We calculated the band gap and mean nearest-neighbour distance of 15 crystals that contain bromine with PBEsol+D3(BJ), using SIESTA, and collect the results in the table below.

```
crystal        structure  band gap (eV)  mean nearest-neighbour distance (Å)
Na4BrCl3           Pm-3m           5.02                               2.7984
Cs2NaLaBr4Cl2     I4/mmm           4.28                               2.9460
Ca2BrCl3           P-6m2           4.15                               2.6428
NaMgHBr2            Pmmm           3.79                               2.4501
Cd3BrCl3F2          Fmm2           2.59                               2.3512
LiBiBr2Cl2          Cmmm           2.47                               2.6456
NaZnHBr2            Pmmm           1.56                               2.3792
NaCdHBr2            Pmmm           1.46                               2.4982
Cd2BrCl3           P-6m2           0.84                               2.5481
Zn2BrCl3           P-6m2           0.71                               2.3966
Rb2Tl2BrCl5         I4mm           0.43                               2.8097
CsRbTl2BrCl5        Imm2           0.35                               2.8387
Cs2Tl2BrCl5         I4mm           0.33                               2.8717
Zn2AsBr              R3m           0.00                               2.4265
Zn6P3BrCl2          P31m           0.00                               2.3358
```

Values of the mean nearest-neighbour distance span the interval between 2.3358 Å, found for Zn6P3BrCl2, and 2.9460 Å, found for Cs2NaLaBr4Cl2. Across the crystals listed, the mean nearest-neighbour distance gives no reliable indication of the band gap. The mean nearest-neighbour distance of Na4BrCl3 (2.7984 Å) is close to that of Rb2Tl2BrCl5 (2.8097 Å), while the band gap of Na4BrCl3 (5.02 eV) departs clearly from that of Rb2Tl2BrCl5 (0.43 eV).